For 9 crystals of three elements, the density of states near the Fermi level and density were calculated with r2SCAN+D3(BJ) in VASP, and the results are collected below. The column with the mean atomic mass comes from the formula of each crystal, not from the calculations.

```
crystal,mean atomic mass (u),DOS within 0.2 eV of the Fermi level (states/eV per atom),density (g/cm³)
VS6N2 (R3),30.1,0.39,2.9
HgPbF6 (P4/mmm),65.2,0.13,5.2
AgSe2N (Imm2),70.0,0.42,5.8
TiNbSe (P4/nmm),73.2,0.57,6.7
ReMoSe4 (Cm),99.7,0.44,8.1
TaSnSe4 (P-3m1),102.6,0.36,7.1
Hf2P3I3 (Pm),103.8,0.17,6.5
Ga2CdBi2 (Cmmm),134.0,0.46,8.5
ErAuSn (half-Heusler),161.0,2.48,11.0
```

Of the crystals in the table, ErAuSn has the highest density of states near the Fermi level, at 2.48 states/eV per atom, while HgPbF6 has the lowest, at 0.13 states/eV per atom. Crystals with a higher density of states near the Fermi level tend to have a higher density as well. Not every pair fits, however. Compared with Hf2P3I3, VS6N2 has the higher density of states near the Fermi level, 0.39 states/eV per atom against 0.17 states/eV per atom, and still its density of 2.9 g/cm³ is lower than the 6.5 g/cm³ of Hf2P3I3. The comparison of AgSe2N and TaSnSe4 gives one more exception, because AgSe2N has the higher density of states near the Fermi level (0.42 states/eV per atom against 0.36 states/eV per atom) and still a density that is lower, namely 5.8 g/cm³ for AgSe2N compared with 7.1 g/cm³ for TaSnSe4.